# Calculated surface energy and mean nearest-neighbour distance of films with (110) faces

The table below lists the surface energy and mean nearest-neighbour distance of 7 films with (110) faces, calculated with PET-OMat-S in UPET.

| crystal | crystal structure | film | surface energy (J/m²) | mean nearest-neighbour distance (Å) |
|---|---|---|---|---|
| Ni(110) | fcc | 13.5 Å | 2.45 | 2.43 |
| AlFe3(110) | Fm-3m | 8.1 Å | 2.13 | 2.44 |
| GaCo(110) | CsCl type | 6.1 Å | 1.37 | 2.46 |
| AlP(110) | zinc blende | 5.8 Å | 0.93 | 2.35 |
| Al4CuAu(110) | Cmme | 11.0 Å | 0.82 | 2.54 |
| Ga2Au(110) | antifluorite | 4.4 Å | 0.65 | 2.64 |
| Ca(110) | fcc | 11.7 Å | 0.47 | 3.84 |

Of the crystals listed, Ni(110) has the highest surface energy, at 2.45 J/m², while Ca(110) has the lowest, at 0.47 J/m². The surface energy and the mean nearest-neighbour distance broadly move in opposite directions. Crystals with a higher surface energy mostly have a smaller mean nearest-neighbour distance. One departure from the trend: AlFe3(110) has a higher surface energy than AlP(110) (2.13 J/m² versus 0.93 J/m²), while its mean nearest-neighbour distance is larger (2.44 Å versus 2.35 Å).